## A comparison of ionisation energy and band gap across films with (010) faces

The ionisation energy and band gap shown below were computed for 6 films with (010) faces using r2SCAN+rVV10 in VASP 6.6.1. Before these calculations, the crystal structures had been relaxed with PBE.

```
crystal          crystal structure    film  ionisation energy (eV)  band gap (eV)
Al4SbAsP2(010)                  Cm  10.1 Å                   5.495            0.9
LiPbIO(010)                   C2/m   8.1 Å                   5.609            3.1
AlIn3P4(010)                    Cm  10.3 Å                   5.588            1.4
Ba2PdO3(010)                  Immm   4.1 Å                   3.183            1.1
BaAg2SnSe4(010)               I222  11.6 Å                   5.571            1.3
LiInSe2(010)                Pna2_1  12.8 Å                   6.338            2.2
```

At one end of the range stands LiPbIO(010), with a band gap of 3.1 eV, and at the other Al4SbAsP2(010), with 0.9 eV. On the whole, the band gap is larger where the ionisation energy is higher, although the trend is not strict. Among the departures from this tendency is Al4SbAsP2(010). Its ionisation energy of 5.495 eV exceeds the 3.183 eV of Ba2PdO3(010), whereas its band gap (0.9 eV) is smaller than the 1.1 eV found for Ba2PdO3(010). Consider LiPbIO(010) and BaAg2SnSe4(010): their ionisation energies nearly coincide (5.609 eV and 5.571 eV), whereas the band gap is 3.1 eV for the former and 1.3 eV for the latter.